Calculated volume per atom and effective hole mass for crystals that contain oxygen

For 11 crystals that contain oxygen, volume per atom and effective hole mass were calculated with BLYP using SIESTA and are tabulated below.

| crystal | volume per atom (Å³) | hole mass (mₑ) |
|---|---|---|
| Ta2O5 (Pbam) | 18.0 | 5.14 |
| Nb2O5 (Pbam) | 18.1 | 5.09 |
| TaNbO5 (Pmc2_1) | 18.0 | 5.05 |
| TaNb3O10 (Pm) | 18.1 | 5.05 |
| SiGeO4 (P2_1) | 15.2 | 2.92 |
| SiO2 (Fddd) | 14.4 | 2.46 |
| Ta2O5 (Pmmn) | 14.5 | 2.25 |
| SiGeN2O (Cc) | 13.6 | 2.25 |
| HfSi3PbO9 (P-6c2) | 14.4 | 1.26 |
| SrCaTiSnO6 (Pmmm) | 13.4 | 1.23 |
| Ca2TiSnO6 (P4/mmm) | 13.1 | 1.22 |

The 3 crystals that contain niobium have a mean volume per atom of 18.1 Å³, the others one of 14.6 Å³. Where the effective hole mass is larger, the volume per atom is mostly larger as well. Ta2O5 (Pbam) is an exception: its effective hole mass is larger than that of TaNb3O10 (5.14 mₑ against 5.05 mₑ), yet its volume per atom is smaller (18.0 Å³ against 18.1 Å³).